Crystals that contain niobium compared by density and volume per atom

The table below lists the calculated density and volume per atom of 8 crystals that contain niobium. All values were obtained with PET-OMat-S in UPET. Calculations of this kind do not show whether all of these crystals can be made, and some of them exist only on paper.

```
crystal     structure  density (g/cm³)  volume per atom (Å³)
ZrTiNb2B8        Cmmm              6.1                   9.4
Ta2NbSiO8       P-4m2              7.9                  10.7
Nb3CN2          P-6m2              7.8                  11.3
ZrNbCN         P4/mmm              7.4                  11.8
Na3TaNb2O9      P-3m1              5.0                  12.8
HfNb3O8          C222              6.2                  13.0
LiNbO3           P4mm              3.7                  13.3
Nb6PbS16         Amm2              3.9                  23.4
```

There is a general tendency for the volume per atom to be smaller in crystals whose density is higher. An exception is found in Nb3CN2 and ZrTiNb2B8. The density is 7.8 g/cm³ for Nb3CN2 and 6.1 g/cm³ for ZrTiNb2B8, so Nb3CN2 has the higher density, while its volume per atom, 11.3 Å³, is larger than that of ZrTiNb2B8, 9.4 Å³. Since density equals mean atomic mass over volume per atom, Nb3CN2 can be denser than ZrTiNb2B8 despite having more volume per atom. This is the case here, because its atoms weigh 53 u on average against 34 u for ZrTiNb2B8. The largest volume per atom in the table belongs to Nb6PbS16, at 23.4 Å³, and the smallest to ZrTiNb2B8, at 9.4 Å³.